## Computed band gap and effective hole mass, crystals that contain lithium

Entries: 10 crystals that contain lithium. Columns: band gap and effective hole mass, as calculated with SCAN in VASP. Relaxation was done separately, with PBEsol, ahead of these calculations. Unlike the other columns, the mean atomic mass needs no calculation: the formula fixes it.

| crystal | structure | band gap (eV) | mean atomic mass (u) | hole mass (mₑ) |
|---|---|---|---|---|
| SrLi4N2 | I4_1/amd | 1.35 | 20.48 | 4.5 |
| CaLi2SiO4 | I-42m | 6.12 | 18.25 | 2.2 |
| LiSn2BiO6 | R3 | 2.42 | 54.93 | 1.8 |
| Li8ZrO6 | R-3 | 5.56 | 16.18 | 1.4 |
| Li8HfO6 | R-3 | 6.04 | 22.00 | 1.3 |
| Na3LiBr4 | Pm-3m | 5.12 | 49.44 | 1.0 |
| Na3Li3P2 | Pmmm | 0.87 | 18.97 | 0.9 |
| NaLiS2 | P6_3/mmc | 1.31 | 23.51 | 0.8 |
| Li6AsN | P-6m2 | 0.66 | 16.32 | 0.5 |
| NaLiMn3Te4 | Cm | 0.36 | 78.35 | 0.4 |

As a rule, though not without exceptions, a crystal with a larger band gap also has a larger effective hole mass. Li8HfO6 and SrLi4N2 run against this: Li8HfO6 has the larger band gap (6.04 eV against 1.35 eV), yet its effective hole mass is smaller, 1.3 mₑ against 4.5 mₑ. Mean effective hole mass: 0.8 mₑ for the 4 crystals that contain sodium, 1.9 mₑ for the rest.